### Computed minimum optical phonon frequency, degree of spin polarisation near the Fermi level, maximum zone-centre phonon frequency without LO shift and volume per atom for a set of crystals that contain manganese

Below we give the minimum optical phonon frequency, degree of spin polarisation near the Fermi level, maximum zone-centre phonon frequency without LO shift and volume per atom for 8 crystals that contain manganese, as calculated with HSE06 in the unnamed code.

```
crystal            min. optical phonon at Γ (cm⁻¹)  degree of spin polarisation (%)  max. phonon at Γ, no LO shift (cm⁻¹)  volume per atom (Å³)
MnCoAuGe (F-43m)                            124.86                               32                                 199.6                  15.5
MnNi4Ge3 (Im-3m)                             61.05                                3                                 263.8                  12.3
MnCoPtGe (F-43m)                            152.33                               72                                 238.2                  14.0
MnCoIrGe (F-43m)                            177.04                               43                                 261.1                  13.2
Sr2MnO3 (Immm)                              120.91                                4                                 526.8                  14.7
MnCo5Ni2 (I4/mmm)                           127.83                                9                                 314.8                  11.8
MnCo2Ge (Heusler)                           213.02                               24                                 279.6                  11.7
MnAlCu2 (Heusler)                           132.44                               21                                 258.7                  13.6
```

The degree of spin polarisation near the Fermi level and the minimum optical phonon frequency follow a common trend: where the degree of spin polarisation near the Fermi level is higher, the minimum optical phonon frequency is usually higher too. The trend does not hold for MnCoAuGe and MnAlCu2. Although the degree of spin polarisation near the Fermi level of MnCoAuGe is higher (32 % against 21 %), its minimum optical phonon frequency is lower (124.86 cm⁻¹ against 132.44 cm⁻¹). Another exception involves MnCo2Ge and MnCoPtGe. Here MnCoPtGe shows the higher degree of spin polarisation near the Fermi level, 72 % against 24 %, and nevertheless a lower minimum optical phonon frequency, 152.33 cm⁻¹ against 213.02 cm⁻¹ for MnCo2Ge. The table spans degree of spin polarisation near the Fermi level values between 3 %, for MnNi4Ge3, and 72 %, for MnCoPtGe. We split the table into the 5 crystals that contain cobalt and the others. Their mean degree of spin polarisation near the Fermi level is 36 % and 9 %, respectively.